Survey of crystals that contain gallium: band gap and shortest interatomic distance

This table gives calculated band gap and shortest interatomic distance for 12 crystals that contain gallium. The method is PBE, and the program is the unnamed code. Unlike the other columns, the mean atomic mass comes from the chemical formula, not from the calculations.

<table>
<tr><th>crystal</th><th>mean atomic mass (u)</th><th>band gap (eV)</th><th>shortest distance (Å)</th></tr>
<tr><td>GaSb (zinc blende)</td><td>96</td><td>0.0</td><td>2.69</td></tr>
<tr><td>Ga2Pt (cubic Laves)</td><td>112</td><td>0.0</td><td>2.59</td></tr>
<tr><td>GaAs (Pm-3n)</td><td>72</td><td>0.0</td><td>2.51</td></tr>
<tr><td>GaAs (zinc blende)</td><td>72</td><td>0.2</td><td>2.49</td></tr>
<tr><td>CdGa2Se4 (I-4)</td><td>81</td><td>1.3</td><td>2.46</td></tr>
<tr><td>GaCuSe2 (chalcopyrite)</td><td>73</td><td>0.0</td><td>2.43</td></tr>
<tr><td>GaN (CsCl type)</td><td>42</td><td>0.0</td><td>2.38</td></tr>
<tr><td>Ga2S3 (P-3m1)</td><td>47</td><td>0.5</td><td>2.36</td></tr>
<tr><td>GaN (P6_422)</td><td>42</td><td>1.2</td><td>2.01</td></tr>
<tr><td>GaN (zinc blende)</td><td>42</td><td>1.5</td><td>1.97</td></tr>
<tr><td>GaN (P4_2/mnm)</td><td>42</td><td>1.7</td><td>1.94</td></tr>
<tr><td>Ga2O3 (C2/m)</td><td>37</td><td>2.0</td><td>1.86</td></tr>
</table>

In general, the mean atomic mass is higher where the shortest interatomic distance is larger, though not in every case. The tendency does not hold for GaAs (Pm-3n) and CdGa2Se4. The shortest interatomic distance of GaAs (Pm-3n) is larger (2.51 Å against 2.46 Å), but its mean atomic mass is lower (72 u against 81 u). Of all entries, GaSb shows the largest shortest interatomic distance and Ga2O3 the smallest shortest interatomic distance.